We calculate the minimum direct gaps of 10 crystals of space group P3m1 with revTPSS, running VASP, and collect the results in this table. The calculations start from structures already relaxed with rev-vdW-DF2. We derive the mean atomic mass from the chemical formula, not from the calculations.

```
crystal     mean atomic mass (u)  minimum direct gap (eV)
Al2PCl                        30                    0.791
Zr2TiSe3S3                    63                    0.313
TiSn2Se3S3                    69                    0.417
W3SnSeS7                      81                    0.953
Hf2TiSe3S3                    82                    0.299
ScGe2SbTe5                   106                    0.458
WMoTeSe3                     107                    0.630
Mo2Te3Se                     109                    0.835
WMoTe3S                      116                    0.775
W4Te7Se                      142                    0.644
```

In these data, the minimum direct gap does not follow the mean atomic mass in any clear way. The mean minimum direct gap is 0.343 eV among the 3 crystals that contain titanium and 0.727 eV among the others. W3SnSeS7 and Hf2TiSe3S3 match closely in mean atomic mass (81 u against 82 u) and still differ clearly in minimum direct gap (0.953 eV against 0.299 eV).

Whether all of these crystals can be made lies outside what these calculations show. Some are known only on paper.